**Table: density, band gap and maximum zone-centre phonon frequency without LO shift of crystals that contain scandium**

Calculated values of density, band gap and maximum zone-centre phonon frequency without LO shift for 16 crystals that contain scandium are given below. All runs used LDA in CP2K.

| crystal | density (g/cm³) | band gap (eV) | max. phonon at Γ, no LO shift (cm⁻¹) |
|---|---|---|---|
| ScBSb2 (Pmma) | 6.0 | 0.00 | 635 |
| ScAl3C3 (P6_3/mmc) | 3.5 | 0.00 | 798 |
| ScAl3 (Cu3Au type) | 3.2 | 0.00 | 344 |
| ScP (zinc blende) | 2.6 | 1.47 | 333 |
| ScBAs2 (P3m1) | 4.9 | 0.00 | 636 |
| ScAlO3 (P6_3/mmc) | 3.7 | 2.70 | 793 |
| ScSe (rock salt) | 5.4 | 0.00 | 258 |
| ScAsTe2Se (R3m) | 6.0 | 0.33 | 259 |
| RbScS2 (R-3m) | 3.6 | 1.44 | 339 |
| ScBSb2 (P3m1) | 5.7 | 0.00 | 571 |
| ScSbSe3 (R3m) | 5.6 | 0.57 | 273 |
| Sc2BC2 (I4/mmm) | 3.7 | 0.00 | 1343 |
| ScN (zinc blende) | 3.5 | 2.30 | 519 |
| YScN2 (I4_1/amd) | 5.4 | 0.00 | 493 |
| ScInN2 (P4/mmm) | 6.7 | 0.60 | 527 |
| Sc2AlInN4 (Pmmm) | 5.6 | 0.69 | 668 |

No clear tendency linked the maximum zone-centre phonon frequency without LO shift to the band gap among these crystals. The maximum zone-centre phonon frequency without LO shift ranged from 258 cm⁻¹ for ScSe up to 1343 cm⁻¹ for Sc2BC2. LDA usually underestimates band gaps compared with measurement.